Below are the mean nearest-neighbour distance and band gap of 21 crystals that contain calcium. The calculations used r2SCAN+D4 as implemented in the unnamed code.

```
crystal           mean nearest-neighbour distance (Å)  band gap (eV)
CaF2 (fluorite)                                 2.351           8.07
CaCl2 (Pnnm)                                    2.734           6.06
CaBr2 (Pnnm)                                    2.887           5.15
CaCdF4 (P4/mmm)                                 2.338           5.00
CaAl4O7 (C2/c)                                  1.791           4.82
CaO (rock salt)                                 2.392           4.20
CaMgO4 (P2_1/c)                                 1.715           4.17
CaI2 (Pnnm)                                     3.117           3.94
SrCa3O4 (Pm-3m)                                 2.445           3.89
SrCaO2 (P4/mmm)                                 2.491           3.85
Sr3CaO4 (Pm-3m)                                 2.535           3.82
Ca2ZnO3 (P-3m1)                                 2.278           3.81
CaH2 (Pnma)                                     2.279           3.52
BaCaO4 (P2_1/c)                                 1.807           3.47
SrCa2O3 (Immm)                                  2.326           3.41
CaMg2N2 (P-3m1)                                 2.206           2.82
Ca2MgN2 (Cc)                                    2.180           1.41
Ca3N2 (R-3c)                                    2.395           1.24
Ca3Mg3N4 (C2)                                   2.154           1.22
Ca2AuN (Cmcm)                                   2.507           0.00
Ca4InAuN2 (Amm2)                                2.476           0.00
```

In this table the band gap and the mean nearest-neighbour distance show no clear relation.